### Crystals of three elements: calculated volume per atom, formation energy and density

Using SIESTA at the LDA level, we calculated the volume per atom, formation energy and density of 7 crystals of three elements. The results are tabulated below.

| crystal | structure | volume per atom (Å³) | formation energy (eV/atom) | density (g/cm³) |
|---|---|---|---|---|
| Ti3VO8 | C222 | 10.8 | -3.3923 | 4.116 |
| Ta2RuW | Heusler | 15.6 | -0.2815 | 17.173 |
| MgSnO2 | I4mm | 16.9 | -2.1056 | 4.311 |
| YAlPd | P-62m | 18.8 | -0.9053 | 6.535 |
| Ge5Se3S2 | R-3m | 20.6 | -0.3649 | 5.358 |
| ReMoTe4 | Cm | 24.8 | 0.0240 | 8.832 |
| Be2BiI | P3m1 | 25.0 | 0.3244 | 5.873 |

There is a broad tendency for a higher formation energy to go with a higher density. Compare Be2BiI with Ta2RuW: the former has the higher formation energy, at 0.3244 eV/atom against -0.2815 eV/atom, but its density of 5.873 g/cm³ is lower than the 17.173 g/cm³ of Ta2RuW. Of the crystals listed, Ta2RuW has the highest density (17.173 g/cm³) and Ti3VO8 the lowest (4.116 g/cm³).